### Calculated mean nearest-neighbour distance, band gap and maximum zone-centre phonon frequency without LO shift of crystals that contain barium

The table lists the mean nearest-neighbour distance, band gap and maximum zone-centre phonon frequency without LO shift of 11 crystals that contain barium, which we calculate with PBEsol in GPAW.

| crystal | structure | mean nearest-neighbour distance (Å) | band gap (eV) | max. phonon at Γ, no LO shift (cm⁻¹) |
|---|---|---|---|---|
| Ba2ZrTiO6 | Fm-3m | 2.1745 | 2.35 | 773 |
| Ba2PCl | R-3m | 3.1970 | 1.03 | 223 |
| BaSeS | Cc | 2.5811 | 0.90 | 329 |
| Ba2TlPCl2 | P-6m2 | 3.1741 | 0.61 | 247 |
| Ba2ZnN2 | I4/mmm | 2.1369 | 0.37 | 645 |
| BaTeSe | Fmmm | 2.8789 | 0.32 | 233 |
| BaPbO3 | Imma | 2.2696 | 0.27 | 601 |
| Ba2TaAsO6 | Pmm2 | 2.1119 | 0.00 | 686 |
| BaAsBr | Cc | 2.9186 | 0.00 | 123 |
| BaYSiH | P-6m2 | 2.5848 | 0.00 | 799 |
| BaHgBi | P-6m2 | 3.2014 | 0.00 | 107 |

The table shows a tendency for the maximum zone-centre phonon frequency without LO shift to decrease as the mean nearest-neighbour distance increases. BaYSiH departs from this tendency. Its mean nearest-neighbour distance is larger than that of Ba2ZnN2 (2.5848 Å against 2.1369 Å), but its maximum zone-centre phonon frequency without LO shift is higher (799 cm⁻¹ against 645 cm⁻¹). The method PBEsol tends to yield band gaps smaller than those found in measurements. The protocol does not test whether every crystal here can be made. Some are known only from calculations.